We calculated the band gap, lattice parameter a and effective electron mass of 7 crystals of space group R3 with RPBE in SIESTA. The table collects the results.

| crystal | band gap (eV) | a (Å) | electron mass (mₑ) |
|---|---|---|---|
| Sc3AlO6 | 4.30 | 5.27 | 2.65 |
| LaYSc2O6 | 4.07 | 5.88 | 1.67 |
| Mg2TiSiO6 | 3.30 | 5.02 | 2.09 |
| Al3InO6 | 3.27 | 5.05 | 0.34 |
| ScAl2InO6 | 3.14 | 5.20 | 0.40 |
| Al2GaInO6 | 2.70 | 5.14 | 0.27 |
| Na2TaNbO6 | 2.55 | 5.61 | 0.73 |

Where the effective electron mass is larger, the band gap is mostly larger as well. Against this tendency, Na2TaNbO6 has a larger effective electron mass than Al3InO6 (0.73 mₑ and 0.34 mₑ) and still a smaller band gap (2.55 eV and 3.27 eV).

The 3 crystals that contain indium have a mean effective electron mass of 0.34 mₑ, the others one of 1.78 mₑ. Of all entries, Sc3AlO6 has the largest effective electron mass and Al2GaInO6 the smallest effective electron mass, with 2.65 mₑ and 0.27 mₑ.

Band gaps calculated with RPBE are usually smaller than measured ones. Not all of these crystals are necessarily accessible in practice. Some exist only on paper, and the calculations do not settle this.